Minimum optical phonon frequency, lattice parameter a and maximum zone-centre phonon frequency without LO shift for a set of crystals with the Heusler structure

This table holds calculated values of the minimum optical phonon frequency, lattice parameter a and maximum zone-centre phonon frequency without LO shift for 8 crystals with the Heusler structure, obtained with PET-OMat-S in UPET 0.3.1.

```
crystal  min. optical phonon at Γ (cm⁻¹)  a (Å)  max. phonon at Γ, no LO shift (cm⁻¹)
AlNi2Mo                           122.93  5.905                                 294.2
MgIr2Si                           156.63  6.030                                 367.4
MgInNi2                           126.97  6.175                                 275.1
MnCu2Sb                           110.85  6.305                                 153.2
MnAlAu2                            80.54  6.381                                 199.0
TiAl2Ag                           147.46  6.400                                 283.6
CuAg2Sn                            81.88  6.612                                 134.1
LaInCu2                            74.14  6.869                                 144.8
```

Crystals with a higher maximum zone-centre phonon frequency without LO shift tend to have a smaller lattice parameter a, though the relation is not strict. The tendency does not hold for TiAl2Ag and MnCu2Sb. With 283.6 cm⁻¹ against 153.2 cm⁻¹, TiAl2Ag has the higher maximum zone-centre phonon frequency without LO shift, yet its lattice parameter a is larger: 6.400 Å against 6.305 Å. Of the crystals in the table, 3 contain copper. Their mean lattice parameter a is 6.595 Å, that of the others 6.178 Å.